For 17 crystals of four elements, the table gives the maximum atomic spin moment and band gap on the k-point mesh. The values come from calculations with r2SCAN, carried out in VASP. The crystal structures had been relaxed beforehand with a different method, PBE+U. A gap below 0.1 eV counts as zero. Calculations of this kind do not show whether all of these crystals can be made. Some of them exist only on paper.

| crystal | max. spin moment of an atom (μB) | gap on the k-point mesh (eV) |
|---|---|---|
| Sr5V2CrO10 (Cm) | 2.79 | 0.00 |
| Sr3V2WO9 (P6_3/mmc) | 1.68 | 0.00 |
| VCoAgF6 (Cmm2) | 2.78 | 0.00 |
| Mn4GaInO7 (P6_3/mmc) | 4.46 | 0.00 |
| Sr4ScMn2O9 (Fmm2) | 3.35 | 0.00 |
| Zn3Fe8SnO16 (P-4m2) | 4.09 | 0.00 |
| MnCdCoO4 (Pmmn) | 2.96 | 0.00 |
| Li3V3NiO8 (C2) | 1.66 | 0.37 |
| CaVPbO5 (C2/m) | 0.00 | 0.52 |
| ScIn2Fe3O9 (Cmc2_1) | 4.04 | 0.80 |
| RbK2V3O8 (P-3m1) | 1.73 | 0.86 |
| RbVNiO4 (Pnma) | 1.62 | 0.93 |
| NiCuGe2O6 (C2/c) | 1.71 | 0.96 |
| K4NaMnO4 (Pmmn) | 3.60 | 1.05 |
| V4CrFe3O16 (C2) | 4.11 | 1.22 |
| LiMn3CoO8 (R-3m) | 2.95 | 1.63 |
| Cs2LiCrF6 (P-3m1) | 2.86 | 3.51 |

Sorting the crystals by band gap on the k-point mesh leaves their maximum atomic spin moments without a recognizable pattern.